# Crystals of four elements: density and volume per atom

optB88-vdW calculations in VASP 6.6.1 supply the density and volume per atom for the 8 crystals of four elements of this table. No calculation is needed for the mean atomic mass, which the formula fixes.

| crystal | density (g/cm³) | volume per atom (Å³) | mean atomic mass (u) |
|---|---|---|---|
| LuYZrTa (Pmm2) | 9.20 | 24.2 | 134 |
| Li4AlGaRh2 (P-4m2) | 5.13 | 13.4 | 41 |
| AlIn2BN4 (Cm) | 5.72 | 11.7 | 40 |
| Ga2In3As4P (Imm2) | 5.11 | 26.5 | 81 |
| Ca2ScBiO6 (R-3) | 5.30 | 13.5 | 43 |
| ScZnInC2 (P-4m2) | 5.28 | 15.7 | 50 |
| Ti2PdPtGe2 (P-4m2) | 8.43 | 17.8 | 90 |
| CoPtSeO (R3m) | 10.19 | 14.2 | 87 |

In most cases, a crystal with a larger volume per atom also has a higher mean atomic mass. Ga2In3As4P runs against this: its volume per atom is larger than that of Ti2PdPtGe2 (26.5 Å³ against 17.8 Å³), yet its mean atomic mass is lower (81 u against 90 u).